## Values of minimum direct gaps in crystals that contain lanthanum

This table covers 8 crystals that contain lanthanum. Their minimum direct gaps were obtained from calculations with MS2 in VASP 6.6.1. A relaxation with PBEsol preceded these calculations and supplied the crystal structures. The mean atomic mass is given by the composition alone and requires no calculation of the crystal.

| crystal | mean atomic mass (u) | minimum direct gap (eV) |
|---|---|---|
| LaMg2TaO6 (R-3) | 46 | 4.6 |
| La2ZrFeS6 (Fm-3m) | 62 | 1.1 |
| LaAlO3 (cubic perovskite) | 43 | 3.8 |
| LaTaO4 (P2_1) | 64 | 2.7 |
| La2ScAlO6 (I4/m) | 45 | 3.7 |
| La2AlBiO6 (I4/m) | 61 | 2.8 |
| LaOF (R-3m) | 58 | 4.5 |
| La2MgGeO6 (P4/mmm) | 47 | 3.3 |

Where the mean atomic mass is higher, the minimum direct gap is usually smaller. One departure from the trend concerns LaMg2TaO6 and LaAlO3. The mean atomic mass is 46 u for LaMg2TaO6 and 43 u for LaAlO3, while the minimum direct gap is 4.6 eV and 3.8 eV respectively, so the minimum direct gap of LaMg2TaO6 is larger. Of all entries, the largest minimum direct gap belongs to LaMg2TaO6 (4.6 eV) and the smallest minimum direct gap to La2ZrFeS6 (1.1 eV).